**Table of maximum atomic spin moment and maximum gap near the Fermi level: point defects in crystals that contain nitrogen**

We calculated the maximum atomic spin moment and maximum gap near the Fermi level of 7 point defects in crystals that contain nitrogen with r2SCAN+D3(BJ), using VASP. The results are collected in the table. Structural relaxation was done beforehand, with PBE.

<table>
<tr><th>crystal</th><th>crystal structure</th><th>defect</th><th>max. spin moment of an atom (μB)</th><th>max. gap near the Fermi level (eV)</th></tr>
<tr><td>Al5GaN6</td><td>Cm</td><td>H interstitial, cell of 37 atoms</td><td>0.287</td><td>2.703</td></tr>
<tr><td>Si5GeN8</td><td>Pm</td><td>12.5% O</td><td>0.336</td><td>1.535</td></tr>
<tr><td>InAlN2</td><td>P3m1</td><td>Al vacancy, cell of 35 atoms</td><td>0.508</td><td>0.484</td></tr>
<tr><td>Al2GaN3</td><td>P3m1</td><td>Al vacancy (site 2 of 4), cell of 47 atoms</td><td>0.514</td><td>1.384</td></tr>
<tr><td>MgZnSi2N4</td><td>Pc</td><td>Si vacancy (site 2 of 2), cell of 31 atoms</td><td>0.579</td><td>2.178</td></tr>
<tr><td>SiGe5N8</td><td>Pm</td><td>Ge vacancy (site 4 of 5), cell of 41 atoms</td><td>0.666</td><td>1.400</td></tr>
<tr><td>Si3N4</td><td>P6_3/m</td><td>Si vacancy, cell of 27 atoms</td><td>0.724</td><td>3.410</td></tr>
</table>

In this table, the maximum gap near the Fermi level and the maximum atomic spin moment show no clear relation. Of the crystals in the table, the Si vacancy in Si3N4 has the largest maximum gap near the Fermi level (3.410 eV) and the Al vacancy in InAlN2 the smallest (0.484 eV).